Transverse speed of sound, mean nearest-neighbour distance and Poisson's ratio, calculated for crystals that contain platinum

Calculated with EAM in LAMMPS, the transverse speed of sound, mean nearest-neighbour distance and Poisson's ratio of 10 crystals that contain platinum are listed here.

```json
[
  {"crystal": "Cu2AgPt", "structure": "C2/m", "transverse speed of sound (km/s)": 1.78, "mean nearest-neighbour distance (Å)": 2.636, "Poisson's ratio": 0.353},
  {"crystal": "FeNi3Pt4", "structure": "P4mm", "transverse speed of sound (km/s)": 1.88, "mean nearest-neighbour distance (Å)": 2.541, "Poisson's ratio": 0.375},
  {"crystal": "AgAuPt2", "structure": "Pmm2", "transverse speed of sound (km/s)": 1.62, "mean nearest-neighbour distance (Å)": 2.755, "Poisson's ratio": 0.391},
  {"crystal": "Fe2CoNi4Pt", "structure": "Pmmm", "transverse speed of sound (km/s)": 2.33, "mean nearest-neighbour distance (Å)": 2.498, "Poisson's ratio": 0.345},
  {"crystal": "FeCoNiPt", "structure": "P2/m", "transverse speed of sound (km/s)": 1.93, "mean nearest-neighbour distance (Å)": 2.527, "Poisson's ratio": 0.379},
  {"crystal": "Pd2Pt7", "structure": "P-31m", "transverse speed of sound (km/s)": 1.81, "mean nearest-neighbour distance (Å)": 2.753, "Poisson's ratio": 0.394},
  {"crystal": "Ni2PdPt2", "structure": "Cm", "transverse speed of sound (km/s)": 1.92, "mean nearest-neighbour distance (Å)": 2.607, "Poisson's ratio": 0.383},
  {"crystal": "CuPt3", "structure": "Cu3Au type", "transverse speed of sound (km/s)": 1.97, "mean nearest-neighbour distance (Å)": 2.700, "Poisson's ratio": 0.369},
  {"crystal": "CoPt", "structure": "P4/mmm", "transverse speed of sound (km/s)": 2.02, "mean nearest-neighbour distance (Å)": 2.615, "Poisson's ratio": 0.371},
  {"crystal": "Fe4Pt", "structure": "I4/mmm", "transverse speed of sound (km/s)": 2.69, "mean nearest-neighbour distance (Å)": 2.458, "Poisson's ratio": 0.319}
]
```

Poisson's ratio ranges from 0.319 for Fe4Pt to 0.394 for Pd2Pt7. Broadly, Poisson's ratio falls as transverse speed of sound rises. An exception is FeCoNiPt. Its transverse speed of sound, 1.93 km/s, is higher than that of Cu2AgPt, 1.78 km/s, but its Poisson's ratio, 0.379, is higher than the 0.353 of Cu2AgPt. Averaged over the 4 crystals that contain iron, the Poisson's ratio is 0.354, against 0.377 for the rest.